What you see in the table are the band gaps of 11 crystals of four elements, calculated with WC using GPAW 26.7.0. Before any of this, the structures had already been relaxed with HSE06. Keep in mind that the mean atomic mass comes from the formula, not from the calculations.

<table>
<tr><th>crystal</th><th>mean atomic mass (u)</th><th>band gap (eV)</th></tr>
<tr><td>ZnCdSi2As4 (I-4)</td><td>67</td><td>0.7</td></tr>
<tr><td>Cs2NiBrCl5 (I4mm)</td><td>65</td><td>0.7</td></tr>
<tr><td>ZnGaAsS (R3m)</td><td>61</td><td>0.8</td></tr>
<tr><td>Rb2Li2Br2O (I4/mmm)</td><td>52</td><td>2.0</td></tr>
<tr><td>K2TaNbO6 (R3m)</td><td>45</td><td>2.2</td></tr>
<tr><td>Ba2ZrTiO6 (P4mm)</td><td>51</td><td>2.4</td></tr>
<tr><td>Rb2K2Br2O (I4/mmm)</td><td>61</td><td>1.1</td></tr>
<tr><td>Cs2Rb2Br2O (I4/mmm)</td><td>88</td><td>0.6</td></tr>
<tr><td>Nb2Co2SiGe (P-4m2)</td><td>67</td><td>0.9</td></tr>
<tr><td>Pb8TeSe3S4 (Pm)</td><td>134</td><td>0.3</td></tr>
<tr><td>GaBiTeO6 (P312)</td><td>56</td><td>2.3</td></tr>
</table>

Of all the crystals here, Ba2ZrTiO6 has the largest band gap, at 2.4 eV, and Pb8TeSe3S4 has the smallest, at 0.3 eV. In general, a larger band gap comes with a lower mean atomic mass in this table, with some exceptions. One pair that breaks the pattern is Nb2Co2SiGe and Cs2NiBrCl5. The band gap of Nb2Co2SiGe is 0.9 eV and that of Cs2NiBrCl5 is 0.7 eV, yet the mean atomic mass of Nb2Co2SiGe, 67 u, is higher than the 65 u of Cs2NiBrCl5. The 6 crystals that contain oxygen have a mean band gap of 1.8 eV. For the rest, the mean is 0.7 eV.